Crystals of three elements: densities

The table lists densities for 14 crystals of three elements, calculated with PBEsol in VASP. The mean atomic mass is not a calculated result. It follows from the chemical formula.

```
crystal,structure,density (g/cm³),mean atomic mass (u)
Al4GaSb5,I-4,4.474,78.6
CoCuGe2,Pnnm,7.957,66.9
CdGe4S5,I4/mmm,4.874,56.3
TaCo2Cu,P3m1,11.784,90.6
PtIrGe2,Pmn2_1,14.069,133.1
FeCo2Pd,I4/mmm,9.864,70.0
SrPtSn3,I4mm,8.240,127.8
ScMn4Al8,I4/mmm,4.408,37.0
W4Mo3N7,P3m1,13.249,80.1
NbPO4,Pna2_1,3.999,31.3
CdHg2S3,Cm,6.674,101.6
Hf4CN3,I4/mmm,13.809,96.0
TiBeCo2,Heusler,6.910,43.7
Li2La2Ge3,Cmcm,5.762,72.8
```

Mean atomic mass and density tend to move together here. Crystals with a higher mean atomic mass mostly show a higher density. Compared with TiBeCo2, Al4GaSb5 has a higher mean atomic mass (78.6 u against 43.7 u) but a lower density (4.474 g/cm³ against 6.910 g/cm³), contrary to the tendency. The lower density of Al4GaSb5 compared with TiBeCo2 comes from the volume per atom alone. It is 29.190 Å³ in Al4GaSb5 and 10.498 Å³ in TiBeCo2, which more than compensates for the heavier atoms of Al4GaSb5.